Runs with PBEsol in GPAW 26.7.0 give the net spin moment per atom, formation energy and volume per atom of 7 crystals that contain barium shown below.

```
crystal,structure,net moment per atom (μB),formation energy (eV/atom),volume per atom (Å³)
BaFeO3,cubic perovskite,0.7,-1.975,11.9
Ba3Ru2SnO9,P-3m1,0.3,-1.960,13.1
BaSrFeBiO6,F-43m,0.3,-1.905,13.8
BaFePbBiO6,F-43m,0.3,-1.490,13.8
BaSrRhO4,I4mm,0.1,-1.979,14.3
BaNi2Bi2O8,R-3,0.1,-1.095,16.0
BaTiGa4,P6/mmm,0.2,-0.318,21.1
```

Crystals with a larger volume per atom tend to have a smaller net spin moment per atom. Compare BaTiGa4 with BaSrRhO4: the volume per atom of BaTiGa4 is larger at 21.1 Å³ (against 14.3 Å³), but its net spin moment per atom of 0.2 μB is larger than the 0.1 μB of BaSrRhO4. The largest volume per atom belongs to BaTiGa4 (21.1 Å³), the smallest to BaFeO3 (11.9 Å³). The mean volume per atom is 13.2 Å³ for the 3 crystals that contain iron and 16.1 Å³ for all others.